# Density and lattice parameter a in a set of crystals of the Cu3Au type

In the following table I have gathered the density and lattice parameter a of 10 crystals of the Cu3Au type, which were obtained from LDA calculations carried out in VASP 6.6.1. While the other values come from the calculations, the mean atomic mass is fixed by the formula of each crystal.

| crystal | mean atomic mass (u) | density (g/cm³) | a (Å) |
|---|---|---|---|
| Pt3Rh | 172 | 20 | 3.86 |
| HfRe3 | 184 | 20 | 3.96 |
| TaTc3 | 118 | 13 | 3.89 |
| PdTc3 | 99 | 12 | 3.81 |
| LaTl3 | 188 | 12 | 4.74 |
| NbZn3 | 72 | 8 | 3.84 |
| Ti3Sn | 66 | 6 | 4.07 |
| Cs3Hg | 150 | 5 | 5.98 |
| Li3Zn | 22 | 2 | 3.92 |
| K3Li | 31 | 1 | 5.91 |

In most cases, the crystals with a higher density are also the ones whose mean atomic mass is higher, so the two properties tend to rise together. Not all crystals fit this pattern, as the case of Pt3Rh and LaTl3 shows: the density of Pt3Rh is higher (20 g/cm³ against 12 g/cm³), while its mean atomic mass is lower (172 u against 188 u). For LaTl3 the volume per atom is 26.64 Å³, while for Pt3Rh it is 14.41 Å³. Because density is obtained by dividing the mean atomic mass by the volume per atom, this larger volume is why LaTl3 is the less dense crystal, even though its atoms are heavier.